## Minimum optical phonon frequency and elastic constant C33 of crystals of space group P3m1 that contain tellurium

The table summarizes the minimum optical phonon frequency and elastic constant C33 computed for 10 crystals of space group P3m1 that contain tellurium, using the PET-MAD-S 1.6+D3(BJ) method as implemented in UPET.

| crystal | min. optical phonon at Γ (cm⁻¹) | C33 (GPa) |
|---|---|---|
| Hg2TeS | 21.1 | 83.5 |
| AlGaTe2 | 12.4 | 27.9 |
| Zn2TeS | 56.4 | 121.1 |
| Cd2TeS | 34.8 | 79.6 |
| Ga4Te2SeS | 20.7 | 37.0 |
| Mo4Te3Se5 | 12.6 | 45.1 |
| AlCuTe2 | 42.1 | 102.5 |
| Al3Ga5Te8 | 12.2 | 28.7 |
| Ga2In2TeSe3 | 18.2 | 41.6 |
| Bi5SbTe6 | 16.1 | 34.0 |

The minimum optical phonon frequencies range from 12.2 cm⁻¹ for Al3Ga5Te8 to 56.4 cm⁻¹ for Zn2TeS. As a general tendency, crystals whose elastic constant C33 is higher also have a higher minimum optical phonon frequency. An exception is provided by Mo4Te3Se5 and Ga4Te2SeS: Mo4Te3Se5 has the higher elastic constant C33 (45.1 GPa against 37.0 GPa), yet its minimum optical phonon frequency is lower (12.6 cm⁻¹ against 20.7 cm⁻¹). For the series Zn2TeS 56.4 cm⁻¹, Cd2TeS 34.8 cm⁻¹, Hg2TeS 21.1 cm⁻¹, obtained by moving one element down its group, each step is accompanied by a decrease in minimum optical phonon frequency.